For 14 crystals of space group P3m1, the density of states near the Fermi level and volume per atom listed in the table are results of calculations carried out with VASP 6.6.1 at the r2SCAN level.

```json
[
  {"crystal": "AlIn3Sb3P", "DOS within 0.2 eV of the Fermi level (states/eV per atom)": 0.0, "volume per atom (Å³)": 31.29},
  {"crystal": "Ge2Sn5C3", "DOS within 0.2 eV of the Fermi level (states/eV per atom)": 0.2, "volume per atom (Å³)": 20.70},
  {"crystal": "AgPd2Sn2", "DOS within 0.2 eV of the Fermi level (states/eV per atom)": 0.3, "volume per atom (Å³)": 19.43},
  {"crystal": "Ge3Sn2C3", "DOS within 0.2 eV of the Fermi level (states/eV per atom)": 0.1, "volume per atom (Å³)": 16.94},
  {"crystal": "Pd3Pt2Si3Ge2", "DOS within 0.2 eV of the Fermi level (states/eV per atom)": 0.4, "volume per atom (Å³)": 16.89},
  {"crystal": "Ge5C3", "DOS within 0.2 eV of the Fermi level (states/eV per atom)": 0.3, "volume per atom (Å³)": 15.62},
  {"crystal": "Ta2Cu3Ag", "DOS within 0.2 eV of the Fermi level (states/eV per atom)": 0.6, "volume per atom (Å³)": 15.07},
  {"crystal": "HfNb3Al2C2", "DOS within 0.2 eV of the Fermi level (states/eV per atom)": 0.3, "volume per atom (Å³)": 14.95},
  {"crystal": "V3Re7", "DOS within 0.2 eV of the Fermi level (states/eV per atom)": 1.2, "volume per atom (Å³)": 14.46},
  {"crystal": "ZrTa2MoC2", "DOS within 0.2 eV of the Fermi level (states/eV per atom)": 0.6, "volume per atom (Å³)": 14.14},
  {"crystal": "SiSn2C5", "DOS within 0.2 eV of the Fermi level (states/eV per atom)": 0.2, "volume per atom (Å³)": 12.37},
  {"crystal": "HfV2SiC4", "DOS within 0.2 eV of the Fermi level (states/eV per atom)": 0.5, "volume per atom (Å³)": 12.10},
  {"crystal": "MgCu3O4", "DOS within 0.2 eV of the Fermi level (states/eV per atom)": 0.9, "volume per atom (Å³)": 11.38},
  {"crystal": "Co3Ni4Cu3", "DOS within 0.2 eV of the Fermi level (states/eV per atom)": 0.8, "volume per atom (Å³)": 10.85}
]
```

The data suggest that the volume per atom is generally smaller in crystals whose density of states near the Fermi level is higher. One departure from the trend concerns Pd3Pt2Si3Ge2 and SiSn2C5. Although the density of states near the Fermi level of Pd3Pt2Si3Ge2 is higher, at 0.4 states/eV per atom compared with 0.2 states/eV per atom, its volume per atom is larger, 16.89 Å³ against 12.37 Å³.

Those 3 crystals in the table that contain copper show a mean volume per atom of 12.43 Å³, the rest one of 17.17 Å³. At one end of the range of volumes per atom stands AlIn3Sb3P with 31.29 Å³, at the other Co3Ni4Cu3 with 10.85 Å³.